# The minimum optical phonon frequency and density of crystals of three elements

The following table gathers 8 crystals of three elements. For each of them, the minimum optical phonon frequency and density were obtained by calculation with vdW-DF in SIESTA 5.4.2.

| crystal | structure | min. optical phonon at Γ (cm⁻¹) | density (g/cm³) |
|---|---|---|---|
| Al2PN | P3m1 | 153 | 2.6 |
| Ba3WS6 | Fm-3m | -104 | 4.3 |
| NaReO4 | I4_1/amd | -57 | 4.3 |
| Zr3HfS8 | P-4m2 | -80 | 4.5 |
| SrTiO3 | I4/mcm | -163 | 4.8 |
| WMoO6 | P4mm | -155 | 5.2 |
| GaInN2 | P3m1 | 97 | 6.0 |
| HfSnO4 | Cmmm | 112 | 7.6 |

The density and the minimum optical phonon frequency do not appear to be related in any clear way for these crystals. The density spans a range from 2.6 g/cm³ for Al2PN up to 7.6 g/cm³ for HfSnO4.

In the table, a negative frequency denotes an imaginary one. Its presence tells us that the structure is not stable in the form considered here.